PBE calculations in Quantum ESPRESSO 7.5 gave the degree of spin polarisation near the Fermi level and formation energy listed here for 11 crystals that contain iron.

```
crystal                    degree of spin polarisation (%)  formation energy (eV/atom)
Ti2FeMo (P2/m)                                        2.00                      -0.053
GaFeO3 (cubic perovskite)                            10.38                      -0.848
Sr2FeOsO6 (P4/mmm)                                   24.88                      -1.893
Fe5Co4Pt (P4/mmm)                                    53.80                      -0.086
FeCoPt2 (F-43m)                                      56.16                       0.028
FeRu2Si (Heusler)                                    58.63                      -0.367
FeCo (Cmmm)                                          62.84                      -0.020
FeCo2Ni (I4/mmm)                                     69.18                      -0.006
Fe2CoNi (R3m)                                        69.47                       0.048
FeB (I4_1/amd)                                       70.11                      -0.370
NaLiFe2O4 (P2/m)                                     95.35                      -1.453
```

In this set, degree of spin polarisation near the Fermi level and formation energy appeared unrelated. Crystals that contain oxygen, 3 in all, averaged -1.398 eV/atom in formation energy, against -0.103 eV/atom for the remaining ones.